Crystals of the NiAs type: Fermi velocity and lattice parameter c

Each row of the table is one of 6 crystals of the NiAs type, and the columns give its Fermi velocity and lattice parameter c. The numbers were calculated in CP2K 2026.2 with PBEsol.

```
crystal  mean Fermi velocity (×10⁵ m/s)  c (Å)
AlAs                               6.40   6.02
TiBi                               2.29   6.23
PdS                                3.79   5.66
FeS                                2.64   5.02
PdSe                               4.86   5.64
PdTe                               5.87   5.68
```

Sorting by lattice parameter c does not put the crystals in any recognisable order of Fermi velocity. Moving one element down a group of the periodic table while keeping the rest fixed gives PdS 3.79 ×10⁵ m/s, PdSe 4.86 ×10⁵ m/s, PdTe 5.87 ×10⁵ m/s. The Fermi velocity grows at every step.